## The lattice parameter a, elastic constant C44, shear modulus and minimum optical phonon frequency of crystals of space group P6_222 from calculation

I calculated the lattice parameter a, elastic constant C44, shear modulus and minimum optical phonon frequency of 7 crystals of space group P6_222 with PET-OMat-S, using UPET, and collect the results in the table below.

\begin{tabular}{lrrrr}
\hline
crystal & a (Å) & C44 (GPa) & shear modulus (GPa) & min. optical phonon at Γ (cm⁻¹) \\
\hline
MoPb2 & 5.54 & 39 & 33.8 & 34.2 \\
Mg2Pd & 5.47 & 16 & 24.9 & 43.7 \\
Mg2Pt & 5.47 & 20 & 31.9 & 38.1 \\
CrSn2 & 5.35 & 24 & 23.0 & 31.4 \\
Al2Sn & 5.31 & 3 & 7.3 & 18.6 \\
MoSi2 & 4.63 & 133 & 136.9 & 179.6 \\
WSi2 & 4.62 & 122 & 129.8 & 137.7 \\
\hline
\end{tabular}

I observe a general tendency for the minimum optical phonon frequency to be higher in crystals whose shear modulus is higher, with some exceptions. This does not hold for MoPb2 and Mg2Pd. Although MoPb2 has the higher shear modulus (33.8 GPa against 24.9 GPa), its minimum optical phonon frequency (34.2 cm⁻¹) is lower than that of Mg2Pd (43.7 cm⁻¹). The calculated minimum optical phonon frequency is lowest for Al2Sn, with 18.6 cm⁻¹, and highest for MoSi2, with 179.6 cm⁻¹.